Films with (11-20) faces: minimum direct gap and surface energy

We start from a table of 14 films with (11-20) faces. For each one it gives the minimum direct gap and surface energy, as calculated with PBE in Quantum ESPRESSO.

```
crystal	crystal structure	film	minimum direct gap (eV)	surface energy (J/m²)
HfTiSi2C4(11-20)	P3m1	6.5 Å	0.954	1.51
MgZnCdO3(11-20)	P3m1	7.9 Å	0.936	1.25
Li2NbSbO6(11-20)	R-3	10.4 Å	2.180	1.07
Al3GaPN3(11-20)	P3m1	8.3 Å	0.656	0.81
Al2Ga3Sb5(11-20)	R3m	8.8 Å	0.989	0.48
MgZnSe2(11-20)	R3m	8.3 Å	2.227	0.35
Na3Li3Sb2(11-20)	P3m1	12.7 Å	0.748	0.33
ZnAlInS4(11-20)	R3m	7.9 Å	1.457	0.32
MgZn2CdS4(11-20)	P3m1	4.0 Å	2.878	0.31
CuInS2(11-20)	P3m1	7.9 Å	0.353	0.28
Zn4CdTe2S3(11-20)	R3m	6.2 Å	1.890	0.24
MgZnTe2(11-20)	P3m1	11.2 Å	2.009	0.23
SnPb2TeS2(11-20)	P3m1	8.7 Å	1.138	0.19
Cd2AsCl(11-20)	P3m1	9.0 Å	0.788	0.09
```

Of the crystals in the table, MgZn2CdS4(11-20) has the largest minimum direct gap, 2.878 eV, and CuInS2(11-20) the smallest, 0.353 eV. Knowing the minimum direct gap of a crystal here tells us little about its surface energy. If we separate the 6 crystals that contain zinc from the rest, the mean minimum direct gap is 1.899 eV for the first group and 0.976 eV for the second.